### Calculated Poisson's ratio and Young's modulus of crystals of four elements

This table holds calculated Poisson's ratio and Young's modulus for 12 crystals of four elements. The calculations were done in VASP 6.6.1 at the PBEsol level. Calculations of this kind do not show whether all of these crystals can be made, and some of them exist only on paper.

```
crystal     structure  Poisson's ratio  Young's modulus (GPa)
NbAg3TeS3         R3m             0.29                     36
KLiTa2O6           R3             0.29                     69
MgAlSe2I         P2/m             0.28                     44
LaLuAl2O6       Fm-3m             0.23                    352
YSc3In2N6        Pmmm             0.24                    298
YSc2InN4         Pmm2             0.23                    306
NaZnCuTe2       P-4m2             0.39                     30
Pb4Te2SeS        C2/m             0.26                     72
Hg2GeSnAs4        I-4             0.31                     68
SrGaSnH          P3m1             0.20                     81
Mg4CdSe3S2      I-4m2             0.36                     44
Zn2CdHgS4        P3m1             0.35                     61
```

Of the crystals in the table, NaZnCuTe2 has the highest Poisson's ratio (0.39) and SrGaSnH the lowest (0.20). Crystals with a higher Young's modulus mostly have a lower Poisson's ratio. The tendency does not hold for Hg2GeSnAs4 and MgAlSe2I. With 68 GPa against 44 GPa, Hg2GeSnAs4 has the higher Young's modulus, but with 0.31 against 0.28, its Poisson's ratio is higher.